For 7 crystals that contain cobalt I calculated formation energy, maximum atomic spin moment and band gap on the k-point mesh with PBE+U. The runs were done in VASP 6.6.1, and the results are in the table. Zero stands for any gap under 0.1 eV. Mean atomic mass comes from the formula alone, not from the calculations.

| crystal | structure | mean atomic mass (u) | formation energy (eV/atom) | max. spin moment of an atom (μB) | gap on the k-point mesh (eV) |
|---|---|---|---|---|---|
| Li2Co5Si4O14 | P-1 | 25.8 | -2.360 | 2.74 | 2.8 |
| Rb3FeCo2F9 | P6_3/mmc | 40.1 | -2.697 | 3.80 | 2.6 |
| Co4B3BiO10 | Cm | 35.4 | -1.971 | 2.74 | 2.4 |
| CoWPb2O6 | C2/m | 75.3 | -1.771 | 2.74 | 2.3 |
| YCr3Co4O12 | Im-3 | 33.6 | -1.850 | 3.00 | 1.1 |
| CoNiCu2F6 | R-3 | 35.9 | -1.808 | 2.77 | 0.3 |
| Gd4InCo | F-43m | 133.8 | -0.249 | 7.04 | 0.0 |

Formation energy ranges from -2.697 eV/atom for Rb3FeCo2F9 to -0.249 eV/atom for Gd4InCo. As formation energy goes up, band gap on the k-point mesh mostly goes down: entries with a higher formation energy usually show a smaller band gap on the k-point mesh. The tendency breaks for Li2Co5Si4O14 and Rb3FeCo2F9. Although the formation energy of Li2Co5Si4O14 (-2.360 eV/atom) is higher than that of Rb3FeCo2F9 (-2.697 eV/atom), the band gap on the k-point mesh of Li2Co5Si4O14 (2.8 eV) is larger than that of Rb3FeCo2F9 (2.6 eV).